Computed minimum direct gaps for crystals of space group P3m1

Listed below are 19 crystals of space group P3m1 together with their minimum direct gaps, as calculated with G0W0@PBE using VASP. Before these calculations, all structures were relaxed with PBEsol. The mean atomic mass follows from the chemical formula, so it does not depend on the calculations.

```
crystal    minimum direct gap (eV)  mean atomic mass (u)
LaAlO3                         4.1                  42.8
GePbC2                         0.7                  76.0
KLiS2                          3.1                  27.5
GaBPN                          1.5                  31.4
MgZnCdS3                       2.8                  49.7
MgZnCdO3                       2.4                  41.7
Ca2BiI                         2.2                 104.0
ScBiO3                         1.9                  60.4
Ga3As2P                        1.6                  65.0
Mg2SeS                         4.4                  39.9
AlGa5N6                        3.4                  38.3
MgZnCdSe3                      2.0                  73.2
CdS                            1.9                  72.2
AlBP2                          2.1                  24.9
Pb2TeS                         0.4                 143.5
SrAlSiH                        1.6                  35.9
CaMgTe2                        3.6                  79.9
Al2CS                          3.2                  24.5
Si3Ge                          1.3                  39.2
```

Knowing the mean atomic mass of a crystal in this table gives no clear indication of its minimum direct gap. The series MgZnCdO3 2.4 eV, MgZnCdS3 2.8 eV, MgZnCdSe3 2.0 eV differs in only one element, taken from successive rows of the same group. The minimum direct gap shows no steady trend along it. The minimum direct gap ranges from 0.4 eV for Pb2TeS to 4.4 eV for Mg2SeS. A mean minimum direct gap of 3.0 eV is found for the 5 crystals that contain magnesium, compared with 2.1 eV for the rest.

Whether each of these crystals can actually be made is not established by such calculations. Some are known only on paper.